Calculated elastic constant C13 and shear modulus for crystals of four elements

The elastic constant C13 and shear modulus of 17 crystals of four elements were calculated with MACE-MPA-0, using MACE 0.3.16, and are given in the table. The mean atomic mass is fixed by the formula and is not a result of the runs.

| crystal | structure | C13 (GPa) | mean atomic mass (u) | shear modulus (GPa) |
|---|---|---|---|---|
| Be2GeSnBi4 | I-4 | 36.11 | 130.66 | 13 |
| Li2TlCuO2 | I4mm | 39.31 | 52.30 | 13 |
| In2BAsP2 | I-4m2 | 68.12 | 62.89 | 16 |
| Cu3Au3Sn5Sb | P3m1 | 51.51 | 124.74 | 17 |
| Ga2AgAsSe2 | I-4m2 | 44.14 | 80.03 | 18 |
| Li4CdRh2Pb | R3m | 33.03 | 69.15 | 19 |
| AlGaAg2S4 | I-42m | 53.02 | 55.09 | 20 |
| YCuSeO | R3m | 38.17 | 61.86 | 20 |
| YPbPS | P4/mmm | 25.70 | 89.78 | 34 |
| SrZrNi2Sb2 | R3m | 37.76 | 89.96 | 36 |
| Ni2Pd2SiGe | P-6m2 | 120.65 | 71.82 | 44 |
| LaIn2BiO6 | P-3m1 | 101.97 | 67.35 | 45 |
| NdTiSO2 | P4/mmm | 79.65 | 51.23 | 46 |
| Hf4Ru2BN | P-3m1 | 104.64 | 117.61 | 54 |
| VCoNiSi6 | I4mm | 125.45 | 37.45 | 56 |
| KYNb2O6 | P4/mmm | 101.79 | 40.98 | 64 |
| ZrTaNb2N4 | R-3m | 296.13 | 64.25 | 73 |

Crystals with a higher elastic constant C13 mostly have a higher shear modulus, with some exceptions. Compare In2BAsP2 and YPbPS. In2BAsP2 has a higher elastic constant C13 (68.12 GPa vs 25.70 GPa), but its shear modulus is lower: 16 GPa vs 34 GPa.